Calculated lattice parameter b and Fermi velocity of crystals of space group Cmmm that contain tungsten

Listed below are 7 crystals of space group Cmmm that contain tungsten together with their lattice parameter b and Fermi velocity. All values were calculated with PBE using VASP 6.6.1.

| crystal | b (Å) | mean Fermi velocity (×10⁵ m/s) |
|---|---|---|
| NbWMo2 | 4.53 | 7.05 |
| ReW | 4.48 | 6.75 |
| CrW | 4.37 | 5.21 |
| ZrW | 4.76 | 5.01 |
| HfW | 4.75 | 4.98 |
| MnW | 4.32 | 4.60 |
| TiW | 4.54 | 3.97 |

The highest Fermi velocity in the table is found for NbWMo2 (7.05 ×10⁵ m/s), the lowest for TiW (3.97 ×10⁵ m/s). In this table, Fermi velocity and lattice parameter b do not appear to be related in any clear way. The Fermi velocity does not follow a single direction down the group (TiW 3.97 ×10⁵ m/s, ZrW 5.01 ×10⁵ m/s, HfW 4.98 ×10⁵ m/s).